Here you find calculated band gap and formation energy for 9 crystals of space group Cmmm that contain oxygen. The method is vdW-DF-cx, and the program is SIESTA. The column with mean atomic mass is not a result of the calculations. It follows directly from the formula.

```
crystal,band gap (eV),mean atomic mass (u),formation energy (eV/atom)
GaCuO2,0.00,41.32,-1.18
InWO4,0.00,60.44,-1.90
TiIrO4,0.00,50.68,-2.08
BiSbO4,0.50,65.79,-1.22
LiLa4AgO8,0.81,57.03,-2.85
Ta2MoO8,0.00,53.26,-2.63
LiLa4AuO8,1.35,63.40,-2.83
Ta2O5,2.03,63.13,-2.98
LiLa4CuO8,0.58,53.87,-3.03
```

In the series LiLa4CuO8 0.58 eV, LiLa4AgO8 0.81 eV, LiLa4AuO8 1.35 eV, one element is replaced by the next one down its group. Each time, the band gap increases. Compare the band gap and formation energy columns. Mostly, where the band gap is larger, the formation energy is lower. Compare BiSbO4 (band gap 0.50 eV, formation energy -1.22 eV/atom) with Ta2MoO8 (band gap 0.00 eV, formation energy -2.63 eV/atom). BiSbO4 has the larger band gap, yet the higher formation energy.